This table covers 9 crystals of space group P-3m1. Listed are elastic constant C12, volume per atom and formation energy, calculated at the LDA level with VASP 6.6.1.

| crystal | C12 (GPa) | volume per atom (Å³) | formation energy (eV/atom) |
|---|---|---|---|
| Sc2AlN3 | 133.10 | 10.0 | -2.027 |
| Mg2CdO3 | 99.92 | 10.2 | -2.468 |
| Mg2ZnO3 | 110.30 | 9.2 | -2.630 |
| Be2CuAs2 | 70.13 | 13.7 | 0.056 |
| BaCa2Bi2 | 25.38 | 38.1 | -0.975 |
| ScAlCu2O4 | 85.24 | 11.0 | -2.483 |
| ScInCu2O4 | 83.00 | 12.7 | -2.035 |
| CaBe2As2 | 34.66 | 16.8 | -0.669 |
| ScGaCu2O4 | 88.46 | 11.4 | -2.132 |

Values of elastic constant C12 range from 25.38 GPa for BaCa2Bi2 to 133.10 GPa for Sc2AlN3. In most pairs of crystals, the one with the larger volume per atom has the lower elastic constant C12. An exception: Sc2AlN3 has a volume per atom of 10.0 Å³ against 9.2 Å³ for Mg2ZnO3, so the larger value, but an elastic constant C12 of 133.10 GPa against 110.30 GPa, which is higher. The 4 crystals that contain scandium have a mean elastic constant C12 of 97.45 GPa. The others average 68.08 GPa.